### The mean nearest-neighbour distance and density of states near the Fermi level of films that contain hafnium as calculated

Listed here are the mean nearest-neighbour distance and density of states near the Fermi level of 15 films that contain hafnium, each value calculated with PBEsol in the unnamed code.

| crystal | crystal structure | film | mean nearest-neighbour distance (Å) | DOS within 0.2 eV of the Fermi level (states/eV per atom) |
|---|---|---|---|---|
| Hf2TlCd(110) | – | 9 Å, Tl at the surface | 3.02 | 0.92 |
| Hf2In4Tl(100) | – | 10 Å, Tl at the surface | 2.96 | 0.74 |
| Hf4Nb2Si3(100) | – | 10 Å, Nb at the surface | 2.65 | 0.95 |
| HfRe2(10-10) | P6_3/mmc | 4.5 Å | 2.63 | 1.51 |
| Hf2TaSi2(100) | P4/mbm | 16.9 Å | 2.56 | 0.63 |
| HfMoAs2(010) | Imm2 | 5.3 Å | 2.54 | 0.83 |
| HfNi3(0001) | R-3m | 19.0 Å | 2.51 | 0.25 |
| HfCr2(10-10) | P6_3/mmc | 4.3 Å | 2.40 | 1.40 |
| HfN(110) | rock salt | 12.7 Å | 2.19 | 0.43 |
| HfNbCN(11-20) | R3m | 4.8 Å | 2.15 | 0.44 |
| Hf2V2CN3(010) | C2/m | 6.1 Å | 2.02 | 0.59 |
| Hf5Ti2B14(10-11) | – | 15 Å, Ti at the surface | 2.00 | 0.20 |
| Hf2V2SeO7(010) | – | 13 Å, Se at the surface | 1.99 | 0.56 |
| Hf5V2B14(10-11) | – | 15 Å, V at the surface | 1.99 | 0.21 |
| HfTi2N3(10-10) | P-3m1 | 5.3 Å | 1.95 | 0.53 |

Crystals with a larger mean nearest-neighbour distance mostly have a higher density of states near the Fermi level as well. The tendency does not hold for Hf2In4Tl(100) and HfCr2(10-10). The mean nearest-neighbour distance of Hf2In4Tl(100) is larger (2.96 Å against 2.40 Å), but its density of states near the Fermi level (0.74 states/eV per atom) is lower than that of HfCr2(10-10) (1.40 states/eV per atom). The density of states near the Fermi level ranges from 0.20 states/eV per atom for Hf5Ti2B14(10-11) to 1.51 states/eV per atom for HfRe2(10-10). The crystals HfMoAs2(010) and HfNi3(0001) have nearly the same mean nearest-neighbour distance (2.54 Å and 2.51 Å), but their density of states near the Fermi level differs clearly: 0.83 states/eV per atom against 0.25 states/eV per atom.